We worked through 11 crystals that contain lead in CP2K, computing the shear modulus, elastic constant C11, formation energy and elastic constant C12 of each with LDA, and the results went into the table below.

```
crystal,shear modulus (GPa),C11 (GPa),formation energy (eV/atom),C12 (GPa)
CdPbI4 (P3m1),8.62,38.1,-0.946,15.38
ZnPbTe2 (P6_3mc),11.35,62.0,-0.206,22.69
Ge5Pb (I-4m2),39.88,118.2,0.109,26.10
Si2PbC3 (I-4m2),141.68,416.8,0.426,32.47
CdPb2Te2S (P-3m1),24.47,92.6,-0.404,40.45
CdPbTeSe (R3m),25.00,93.8,-0.381,42.10
CdPbSeS (R3m),21.95,92.6,-0.473,52.25
ZnPbP2 (I-42d),39.95,105.6,-0.035,54.28
SnPb3Te3Se (P4/mmm),31.50,93.3,-0.359,56.14
YCu2Pb (Heusler),34.26,126.7,-0.276,79.52
Si3PbC4 (P3m1),150.16,410.6,0.339,99.83
```

Crystals whose shear modulus was higher usually had a formation energy that was higher as well, with some exceptions. One exception was CdPbTeSe against ZnPbTe2. CdPbTeSe had the higher shear modulus (25.00 GPa against 11.35 GPa), yet its formation energy was lower, -0.381 eV/atom against -0.206 eV/atom. We grouped together the 4 crystals that contain cadmium. Their formation energy averaged -0.551 eV/atom, while the other crystals averaged 0.000 eV/atom. The highest formation energy in the table belonged to Si2PbC3 (0.426 eV/atom), and the lowest formation energy belonged to CdPbI4 (-0.946 eV/atom).